Calculated elastic constant C33, Poisson's ratio and Young's modulus for crystals of space group P3m1 that contain carbon

Below you find the elastic constant C33, Poisson's ratio and Young's modulus of 19 crystals of space group P3m1 that contain carbon. None of these values were measured. They were calculated with MACE-MPA-0 in MACE.

| crystal | C33 (GPa) | Poisson's ratio | Young's modulus (GPa) |
|---|---|---|---|
| Ta4PtSnC4 | 173.8 | 0.4570 | 31.9 |
| Ge2Sn2Pb3C3 | 83.4 | 0.3978 | 37.4 |
| V4GeSnC4 | 169.2 | 0.3927 | 85.6 |
| Si6GePb2C7 | 172.0 | 0.3860 | 78.0 |
| HfMoC | 375.7 | 0.3817 | 151.3 |
| Ta2V3CN4 | 507.0 | 0.3535 | 236.1 |
| WMoGeC | 362.3 | 0.3409 | 207.6 |
| TaVCN | 542.5 | 0.3383 | 270.9 |
| NbVCN | 516.5 | 0.3329 | 298.7 |
| Si4GeC | 193.2 | 0.3235 | 89.8 |
| HfNb2CN2 | 439.8 | 0.3222 | 331.7 |
| TaVC | 454.5 | 0.3175 | 271.3 |
| HfW5CN5 | 778.8 | 0.3152 | 448.8 |
| TiWC | 487.1 | 0.3148 | 291.6 |
| TaSi2C3 | 282.4 | 0.3124 | 203.2 |
| HfCr5CN5 | 516.8 | 0.2934 | 312.1 |
| TiNbWC3 | 489.1 | 0.2776 | 432.3 |
| Ti2CrCN2 | 445.0 | 0.2456 | 394.9 |
| Si7SnC8 | 476.6 | 0.2206 | 339.1 |

There is a tendency in the table. Crystals with a higher Poisson's ratio generally show a lower Young's modulus. It holds for most crystals, but not necessarily for all. The trend has exceptions, and NbVCN and TaSi2C3 are one example. NbVCN has a higher Poisson's ratio than TaSi2C3 (0.3329 versus 0.3124). Still, the Young's modulus of NbVCN is higher (298.7 GPa versus 203.2 GPa). Let us start with the Young's modulus. HfW5CN5 has the highest Young's modulus in the table, at 448.8 GPa. Ta4PtSnC4 has the lowest, at 31.9 GPa. The table contains 5 crystals that contain germanium. For these, the mean Young's modulus comes to 99.7 GPa. For all others it comes to 286.7 GPa. Look at HfW5CN5 and TaSi2C3. They nearly share the same Poisson's ratio: 0.3152 against 0.3124. But the Young's modulus of HfW5CN5 is 448.8 GPa, while that of TaSi2C3 is 203.2 GPa.